# Crystals of the NiAs type, calculated lattice parameter c and shear modulus

Calculations with PBEsol in the unnamed code were carried out for 15 crystals of the NiAs type. The table lists the resulting lattice parameter c and shear modulus.

```
crystal   c (Å)  shear modulus (GPa)
NbN      5.5088                212.4
CrP      5.9506                147.3
AlRu     7.7771                108.1
AlRh     7.8565                 75.8
PaN      5.9952                 63.7
NiGe     4.8625                 53.5
ZnCu     8.2759                 48.8
SrO      6.1553                 48.3
InN      5.6380                 41.3
ThSi     7.3053                 25.6
SiSn     6.9981                 25.1
NiS      5.0717                 22.8
AuPb     5.5905                 17.5
PdSe     5.6420                 11.2
AlI      8.5761                  7.7
```

No clear relation between the lattice parameter c and the shear modulus was found in this table.